For 10 crystals that contain aluminium I computed the band gap and mean nearest-neighbour distance using r2SCAN as implemented in VASP. The values are collected below.

```
crystal	structure	band gap (eV)	mean nearest-neighbour distance (Å)
AlGa5As2P4	Cm	1.729	2.376
Hf2Al3	Fdd2	0.000	2.709
TiAlNi2	Heusler	0.000	2.532
Al2SiO5	Cmcm	6.589	1.774
AlIn5Sb4AsN	Pm	0.000	2.515
ScAl3B4N8	Pm	2.784	1.645
Al4Ni2CuIr	Pmm2	0.000	2.488
Al6Co2NiRu3	Cmmm	0.000	2.513
Al6Sb3AsP2	Cm	0.903	2.462
YAl2N3	P2_1/m	1.979	2.020
```

Of all entries, Hf2Al3 comes out with the largest mean nearest-neighbour distance (2.709 Å), while ScAl3B4N8 has the smallest (1.645 Å). There is a tendency for the mean nearest-neighbour distance to be smaller in crystals whose band gap is larger, but it does not hold for every pair. Al2SiO5 does not fit this: its band gap is larger than that of ScAl3B4N8 (6.589 eV against 2.784 eV), yet its mean nearest-neighbour distance is larger (1.774 Å against 1.645 Å).